Unnamed-code calculations with r2SCAN supplied the refractive index and mean nearest-neighbour distance of the 19 crystals of space group I-42m that contain sulfur tabulated below.

\begin{tabular}{lrr}
\hline
crystal & long-wavelength refractive index & mean nearest-neighbour distance (Å) \\
\hline
Mg2GaAuS4 & 2.34 & 2.354 \\
Be2InCuS4 & 2.47 & 2.206 \\
K2NaSbS4 & 1.97 & 2.631 \\
Zn2GaAgS4 & 2.42 & 2.328 \\
LiMg2GaS4 & 2.02 & 2.348 \\
MgCd3S4 & 2.22 & 2.486 \\
Sc2CuAgS4 & 2.60 & 2.378 \\
Zn2GaCuS4 & 2.51 & 2.302 \\
Ca2AlAgS4 & 2.06 & 2.421 \\
KMg2InS4 & 2.03 & 2.537 \\
MgCd2HgS4 & 2.34 & 2.488 \\
Mg2GaAgS4 & 2.18 & 2.360 \\
GaCd2AgS4 & 2.41 & 2.385 \\
Mg2InAgS4 & 2.20 & 2.470 \\
Mg2AlAgS4 & 2.11 & 2.345 \\
Mg2ZnHgS4 & 2.25 & 2.396 \\
SrLi2SnS4 & 2.16 & 2.503 \\
HfZnCu2S4 & 2.73 & 2.324 \\
KNa2SbS4 & 2.01 & 2.602 \\
\hline
\end{tabular}

K2NaSbS4 shows the largest mean nearest-neighbour distance in the table (2.631 Å), while Be2InCuS4 shows the smallest (2.206 Å). In most cases, a crystal whose refractive index is higher has a smaller mean nearest-neighbour distance. Against the trend, MgCd2HgS4 combines a higher refractive index than LiMg2GaS4 (2.34 versus 2.02) with a larger mean nearest-neighbour distance (2.488 Å versus 2.348 Å). Replacing one element by the next in its group raises the mean nearest-neighbour distance at each step: Mg2AlAgS4 2.345 Å, Mg2GaAgS4 2.360 Å, Mg2InAgS4 2.470 Å.